**Crystals of space group P4/nmm that contain gold: lattice parameter a, c-axis product of resistivity and mean free path, density of states near the Fermi level and Drude plasma energy**

Here we give the lattice parameter a, c-axis product of resistivity and mean free path, density of states near the Fermi level and Drude plasma energy of 6 crystals of space group P4/nmm that contain gold. The values come from PBEsol calculations in the unnamed code.

```
crystal,a (Å),c-axis product of resistivity and mean free path (×10⁻¹⁶ Ω m²),DOS within 0.2 eV of the Fermi level (states/eV per atom),Drude plasma energy (eV)
VAu,3.17,15.32,1.15,4.264
TiAu,3.31,25.97,0.52,4.017
TaAu,3.40,17.64,0.98,4.365
ZrAu,3.50,16.65,0.52,4.553
MgAu,3.56,10.78,0.34,7.649
GaAu,3.61,11.91,0.30,6.662
```

The density of states near the Fermi level is highest for VAu (1.15 states/eV per atom) and lowest for GaAu (0.30 states/eV per atom). As a rule, the lattice parameter a is smaller where the density of states near the Fermi level is higher. The rule does not always hold. TiAu and TaAu are a counterexample. With 0.98 states/eV per atom against 0.52 states/eV per atom, TaAu has the higher density of states near the Fermi level. But its lattice parameter a is larger: 3.40 Å, against 3.31 Å for TiAu.